Table of volume per atom and formation energy for crystals of space group R3m

For 9 crystals of space group R3m we computed the volume per atom and formation energy at the PBEsol level in VASP. The results are given in the following table. The mean atomic mass is not a calculated result. It follows directly from the formula.

| crystal | volume per atom (Å³) | formation energy (eV/atom) | mean atomic mass (u) |
|---|---|---|---|
| Ga3AgSn | 19.38 | 0.03 | 87.15 |
| K4HgAsP | 36.09 | -0.40 | 66.13 |
| AuSbAsI | 26.21 | 0.01 | 130.14 |
| Zn3Sn2O5 | 13.85 | -1.26 | 51.36 |
| AlGa3AsN3 | 13.43 | -0.45 | 44.14 |
| Mg4Se3O | 22.29 | -1.38 | 43.77 |
| In2B3N5 | 9.34 | -0.10 | 33.21 |
| MgPbSe2 | 31.60 | -0.71 | 97.36 |
| Mg2PI | 29.66 | -0.65 | 51.62 |

For the volume per atom, the range runs from 9.34 Å³ for In2B3N5 up to 36.09 Å³ for K4HgAsP. On the whole, the mean atomic mass goes up with the volume per atom: where the volume per atom is larger, the mean atomic mass is mostly higher too. The trend does not hold for K4HgAsP and AuSbAsI. The volume per atom is 36.09 Å³ for K4HgAsP and 26.21 Å³ for AuSbAsI, while the mean atomic mass is 66.13 u for K4HgAsP, which is lower than the 130.14 u of AuSbAsI. If we take only the 3 crystals that contain magnesium, the mean volume per atom is 27.85 Å³. For the rest it is 19.72 Å³.